### Table of density, formation energy and mean nearest-neighbour distance for crystals that contain antimony

For 12 crystals that contain antimony, the density, formation energy and mean nearest-neighbour distance were calculated with PBEsol in VASP 6.6.1 and collected in the table below.

| crystal | density (g/cm³) | formation energy (eV/atom) | mean nearest-neighbour distance (Å) |
|---|---|---|---|
| Ca2Mg3CdSb4 (Cm) | 4.5 | -0.6564 | 2.92 |
| Cd6Sb3As (R-3m) | 6.4 | 0.1411 | 2.78 |
| Na7Pt4Sb (R3) | 5.8 | 0.0443 | 2.73 |
| AgSbS2 (R-3m) | 6.0 | -0.1896 | 2.72 |
| Si2GeSb4 (P2_1/m) | 4.6 | 0.3463 | 2.64 |
| In12BiSb4AsP6 (Cm) | 5.5 | -0.0827 | 2.61 |
| KAgSb2S4 (C2) | 4.1 | -0.4236 | 2.53 |
| Al3Ga3Sb2As3P (P31m) | 4.5 | -0.2882 | 2.45 |
| Cu4SiGeSb4 (Amm2) | 7.1 | 0.2829 | 2.42 |
| Li3SbS3 (R3c) | 3.0 | -0.9623 | 2.40 |
| Al2In2Sb2PN (P3m1) | 4.9 | -0.0506 | 2.33 |
| Al3In2Sb2N3 (Cm) | 5.4 | -0.1933 | 2.10 |

Si2GeSb4 showed the highest formation energy in the table (0.3463 eV/atom), while the lowest formation energy, -0.9623 eV/atom, was found for Li3SbS3. The table showed a tendency for crystals of higher formation energy to have a higher density. The tendency did not hold for Si2GeSb4 and AgSbS2. With a higher formation energy (0.3463 eV/atom against -0.1896 eV/atom), Si2GeSb4 nevertheless had the lower density of the two (4.6 g/cm³ against 6.0 g/cm³).

Whether every one of these crystals can be made was not shown by these calculations. Some of them exist only on paper.